**Surface energy and mean nearest-neighbour distance for a set of films that contain titanium**

Listed: surface energy and mean nearest-neighbour distance of 19 films that contain titanium, computed with MACE-MPA-0 in MACE 0.3.16.

```
crystal            crystal structure    film  surface energy (J/m²)  mean nearest-neighbour distance (Å)
TiTa2Si6(001)                   C222   6.6 Å                  1.978                                2.581
Ti2C(001)                      Fd-3m   4.3 Å                  2.048                                2.059
ZrTi3N4(110)                  P4/mmm   6.5 Å                  1.320                                2.090
Zr2TiN3(10-10)                 P-3m1  11.0 Å                  2.445                                2.130
SrTiNi2Sb2(11-20)                R3m   6.5 Å                  1.033                                2.530
TiVSi3Ge(100)                     C2   6.2 Å                  1.625                                2.505
TiOF(0001)                      R-3m  17.3 Å                 -0.134                                2.092
ZrTi2N3(110)                  I4/mmm   8.8 Å                  1.261                                2.082
TiN(001)                   rock salt   6.3 Å                  1.333                                2.070
Ti2N(110)                   I4_1/amd   4.4 Å                  2.456                                1.963
Ti2Zn(110)                    I4/mmm   6.4 Å                  1.586                                2.748
TiSiO4(100)                   Pmn2_1   7.0 Å                  1.590                                1.756
TiW(100)                      P2_1/m  10.9 Å                  2.422                                2.652
TiWSi2Ge2(100)                    C2   4.2 Å                  1.405                                2.553
HfTi3(110)                    P4/mmm   6.4 Å                  1.537                                2.785
KTi2AlO6(110)                   Amm2   4.3 Å                  0.540                                1.855
Sc2TiSiO7(010)                    Cm   4.4 Å                  1.424                                1.785
Ti2CO(11-20)                    R-3m   7.5 Å                  2.669                                2.063
TiNiSi(100)                     Pnma  12.3 Å                  2.656                                2.377
```

The mean nearest-neighbour distance and the surface energy appear unrelated here. For TiN(001) and Ti2CO(11-20), the mean nearest-neighbour distance is nearly identical (2.070 Å, 2.063 Å), while the surface energy is clearly different (1.333 J/m², 2.669 J/m²).